Calculated maximum atomic spin moment and formation energy of crystals that contain niobium

Calculated values of maximum atomic spin moment and formation energy for 8 crystals that contain niobium follow. Method: PBEsol. Program: VASP. Unlike the other columns, the mean atomic mass comes from the formula alone.

| crystal | structure | max. spin moment of an atom (μB) | formation energy (eV/atom) | mean atomic mass (u) |
|---|---|---|---|---|
| NbMnPb | P-62m | 3.136 | 0.468 | 118.35 |
| TaNbCo4 | F-43m | 0.143 | -0.230 | 84.93 |
| NbV3Se8 | C2/m | 1.251 | -0.650 | 73.12 |
| TiNb2Co8Mo | P3m1 | 0.579 | -0.183 | 66.76 |
| TiNbCo6 | P-6m2 | 0.000 | -0.240 | 61.80 |
| HfTiNbVO8 | Cm | 1.654 | -2.967 | 41.52 |
| NbCr2N3 | Immm | 2.289 | -0.798 | 39.82 |
| NbVO4 | P2_1/c | 1.611 | -2.605 | 34.64 |

- NbMnPb has the highest formation energy in the table (0.468 eV/atom), HfTiNbVO8 the lowest formation energy (-2.967 eV/atom).
- Where the formation energy is higher, the mean atomic mass is mostly higher as well.
- TiNb2Co8Mo and TaNbCo4 run against the tendency. TiNb2Co8Mo has the higher formation energy, -0.183 eV/atom against -0.230 eV/atom, yet the lower mean atomic mass, 66.76 u against 84.93 u.
- Averaged over the 3 crystals that contain vanadium, the formation energy is -2.074 eV/atom. Over the others it is -0.197 eV/atom.